**Data for crystals that contain iodine: calculated effective electron mass, Poisson's ratio and shear modulus**

Listed here are 10 crystals that contain iodine with their effective electron mass, Poisson's ratio and shear modulus. These are calculated values, obtained with PBEsol in VASP 6.6.1, not measurements.

```
crystal,structure,electron mass (mₑ),Poisson's ratio,shear modulus (GPa)
In3IBr2,P-6m2,0.15,0.3839,4.6
CsPbI3,P4/mbm,0.17,0.3359,6.3
Li4PbSe2I2,P4/mmm,0.25,0.3115,11.1
Cs3KI4,Pm-3m,0.35,0.3040,4.7
CsKIBr,P4mm,0.36,0.2955,4.8
Rb3KI4,Pm-3m,0.33,0.2931,5.4
K3LiI4,Pm-3m,0.37,0.2859,6.8
Cs3RbI4,Im-3m,0.33,0.2470,7.9
Li4IBr3,Pm-3m,0.34,0.2329,17.5
Li4H3I,Pm-3m,0.61,0.2038,19.4
```

As a rule, crystals with a larger effective electron mass have a lower Poisson's ratio, though the tendency is not strict. Compare CsKIBr with Cs3RbI4: the effective electron mass of CsKIBr is larger (0.36 mₑ against 0.33 mₑ), while its Poisson's ratio is higher (0.2955 against 0.2470). This runs against the tendency. Another case that does not follow the tendency involves Cs3KI4 and Rb3KI4. With 0.35 mₑ, the effective electron mass of Cs3KI4 is larger than the 0.33 mₑ of Rb3KI4, while the Poisson's ratio of Cs3KI4 is higher, 0.3040 against 0.2931.